This table reports calculated band gaps for 8 crystals that contain tellurium. The calculations used TM in VASP 6.6.1. Before these calculations, all structures were relaxed with HSE06. Mean atomic masses were determined from the formulas and are not computed results.

| crystal | structure | mean atomic mass (u) | band gap (eV) |
|---|---|---|---|
| CdCu2SiTe4 | Ama2 | 97.2 | 0.5 |
| CdCu2SiTe4 | I-42m | 97.2 | 0.6 |
| ZnBeTe2 | I-42d | 82.4 | 2.0 |
| Sn2Te5 | C2/m | 125.1 | 0.6 |
| Sc6TeO12 | R-3 | 31.0 | 4.0 |
| AlCuTe2 | I-42d | 86.4 | 1.4 |
| ZnAlSbTe | R3m | 85.4 | 1.4 |
| Bi2TeO2 | I4/mmm | 115.5 | 0.0 |

A larger band gap generally goes with a lower mean atomic mass in this set. Comparing Sn2Te5 with CdCu2SiTe4 (Ama2) gives a counterexample. The band gap of Sn2Te5 (0.6 eV) exceeds that of CdCu2SiTe4 (Ama2) (0.5 eV), while the mean atomic mass of Sn2Te5 (125.1 u) is higher than that of CdCu2SiTe4 (Ama2) (97.2 u). The band gap ranges from 0.0 eV for Bi2TeO2 to 4.0 eV for Sc6TeO12.